# Crystals that contain lithium compared by mean nearest-neighbour distance and density

Here we turn to 10 crystals that contain lithium. Their mean nearest-neighbour distance and density, as calculated with SevenNet-l3i5 in SevenNet 0.13.0, are listed in the table that follows. The mean atomic mass in the table is not a result of the calculations but follows directly from the formula.

```json
[
  {"crystal": "Na3LiB4O8", "structure": "P1", "mean atomic mass (u)": 15, "mean nearest-neighbour distance (Å)": 1.5691, "density (g/cm³)": 2.0},
  {"crystal": "Li2ZnSi3", "structure": "P3m1", "mean atomic mass (u)": 27, "mean nearest-neighbour distance (Å)": 2.5096, "density (g/cm³)": 2.9},
  {"crystal": "KLiNb2O6", "structure": "R3", "mean atomic mass (u)": 33, "mean nearest-neighbour distance (Å)": 2.0019, "density (g/cm³)": 4.1},
  {"crystal": "LiNbO2", "structure": "P3m1", "mean atomic mass (u)": 33, "mean nearest-neighbour distance (Å)": 2.0985, "density (g/cm³)": 5.2},
  {"crystal": "LiScZr2O6", "structure": "I-42m", "mean atomic mass (u)": 33, "mean nearest-neighbour distance (Å)": 2.1699, "density (g/cm³)": 4.3},
  {"crystal": "LiAg2AsO4", "structure": "I-42m", "mean atomic mass (u)": 45, "mean nearest-neighbour distance (Å)": 1.9627, "density (g/cm³)": 5.4},
  {"crystal": "Sr3LiTaO6", "structure": "R-3c", "mean atomic mass (u)": 50, "mean nearest-neighbour distance (Å)": 2.1715, "density (g/cm³)": 5.7},
  {"crystal": "LiBiO3", "structure": "R32", "mean atomic mass (u)": 53, "mean nearest-neighbour distance (Å)": 2.0505, "density (g/cm³)": 7.1},
  {"crystal": "LiMg2Au", "structure": "P-3m1", "mean atomic mass (u)": 63, "mean nearest-neighbour distance (Å)": 2.7808, "density (g/cm³)": 5.6},
  {"crystal": "LiGa2Pd", "structure": "Pm-3m", "mean atomic mass (u)": 63, "mean nearest-neighbour distance (Å)": 2.6949, "density (g/cm³)": 6.8}
]
```

The density ranges from 2.0 g/cm³ for Na3LiB4O8 up to 7.1 g/cm³ for LiBiO3. In most cases, a crystal with a higher mean atomic mass also has a higher density, though this should be read as a tendency rather than a strict rule. The tendency does not hold for LiMg2Au and LiBiO3. With a higher mean atomic mass (63 u against 53 u), LiMg2Au still has a lower density (5.6 g/cm³ against 7.1 g/cm³). One might expect LiMg2Au, with its heavier atoms, to be denser than LiBiO3. It is less dense because its volume per atom is 18.7 Å³, compared with 12.4 Å³ for LiBiO3, and density is the mean atomic mass divided by this volume.